Data memo: lattice parameter a, elastic constant C44 and elastic constant C11 of crystals with the bcc structure

Calculations with SevenNet-l3i5 in SevenNet gave the lattice parameter a, elastic constant C44 and elastic constant C11 shown below for 9 crystals with the bcc structure.

<table>
<tr><th>crystal</th><th>a (Å)</th><th>C44 (GPa)</th><th>C11 (GPa)</th></tr>
<tr><td>Sr</td><td>4.691</td><td>14.2</td><td>8</td></tr>
<tr><td>Li</td><td>3.427</td><td>3.7</td><td>11</td></tr>
<tr><td>Sn</td><td>3.820</td><td>6.4</td><td>41</td></tr>
<tr><td>Ag</td><td>3.312</td><td>43.9</td><td>78</td></tr>
<tr><td>Au</td><td>3.320</td><td>33.6</td><td>114</td></tr>
<tr><td>Fe</td><td>2.842</td><td>100.2</td><td>135</td></tr>
<tr><td>Mn</td><td>2.803</td><td>169.2</td><td>209</td></tr>
<tr><td>Ta</td><td>3.322</td><td>17.4</td><td>235</td></tr>
<tr><td>Mo</td><td>3.171</td><td>16.6</td><td>376</td></tr>
</table>

Of all entries, Sr has the largest lattice parameter a (4.691 Å). The smallest belongs to Mn (2.803 Å). As a rule, the elastic constant C44 is lower for the crystals whose lattice parameter a is larger.

Compare Sr and Li. The lattice parameter a is 4.691 Å for Sr and 3.427 Å for Li, and the elastic constant C44 is 14.2 GPa for Sr and 3.7 GPa for Li. The crystal with the larger lattice parameter a thus has the higher elastic constant C44, against the tendency. The lattice parameter a of Fe, 2.842 Å, is close to that of Mn, 2.803 Å. Their elastic constants C44 differ clearly: 100.2 GPa against 169.2 GPa.